# Crystals of four elements compared by band gaps

This table brings together 9 crystals of four elements and their band gaps. The numbers come from PBE0 calculations run in VASP 6.6.1. All calculations start from crystal structures relaxed with r2SCAN. Keep in mind that the mean atomic mass column is taken from the formula, not from the calculations.

```
crystal,mean atomic mass (u),band gap (eV)
Sr2MgWO6 (I4/m),48,5.00
Ba2HfTiO6 (Amm2),60,4.95
Zn4Sn4SbP7 (P1),67,1.86
Ba2SrHf3O9 (P4/mmm),69,5.91
ZrTiSi2O8 (P3),27,6.79
Cs2PtBr3F3 (Fmm2),84,3.37
GaInAu2S4 (I-42m),88,1.11
Bi4TeSeO4 (Cmmm),111,1.29
Sc3AlGaN5 (I4mm),30,2.14
```

Looking down the band gap column, the largest value belongs to ZrTiSi2O8 (6.79 eV) and the smallest to GaInAu2S4 (1.11 eV). The mean atomic mass and the band gap mostly pull in opposite directions here: a higher mean atomic mass usually comes with a smaller band gap. Not every crystal fits, though. Ba2SrHf3O9 has a higher mean atomic mass than Sc3AlGaN5 (69 u against 30 u), yet a larger band gap (5.91 eV against 2.14 eV). If we split the table, the 5 crystals that contain oxygen come to a mean band gap of 4.79 eV, against 2.12 eV for all others.